Using CP2K with PBE, we calculated the density of states near the Fermi level and volume per atom of 13 crystals of two elements, and the results are collected in the table. The mean atomic mass needs no calculation beyond the formula itself.

| crystal | structure | DOS within 0.2 eV of the Fermi level (states/eV per atom) | volume per atom (Å³) | mean atomic mass (u) |
|---|---|---|---|---|
| HfSi | Pnma | 0.224 | 17.12 | 103.3 |
| ZnAu | CsCl type | 0.239 | 16.16 | 131.2 |
| In3Cu7 | C2 | 0.267 | 15.23 | 78.9 |
| LiPd | CsCl type | 0.354 | 13.46 | 56.7 |
| Al2Ni | CdI2 type | 0.419 | 13.85 | 37.6 |
| Al3Cu | P6_3/mmc | 0.423 | 15.22 | 36.1 |
| LuTe | rock salt | 0.583 | 27.79 | 151.3 |
| PtW | Pmma | 0.653 | 15.46 | 189.5 |
| TaAu | P4/mmm | 0.685 | 17.52 | 189.0 |
| TiCu | R-3m | 1.239 | 14.73 | 55.7 |
| TiPd | CsCl type | 1.585 | 16.06 | 77.1 |
| La2Sn | P6_3/mmc | 1.648 | 33.14 | 132.2 |
| TiW | CsCl type | 1.677 | 16.02 | 115.9 |

As a rule, though not always, the entries with a higher mean atomic mass also show a larger volume per atom. For PtW (mean atomic mass 189.5 u, volume per atom 15.46 Å³) and HfSi (mean atomic mass 103.3 u, volume per atom 17.12 Å³), the tendency fails: the higher mean atomic mass belongs to PtW, yet its volume per atom is smaller. Among all entries, La2Sn shows the largest volume per atom (33.14 Å³) and LiPd the smallest (13.46 Å³).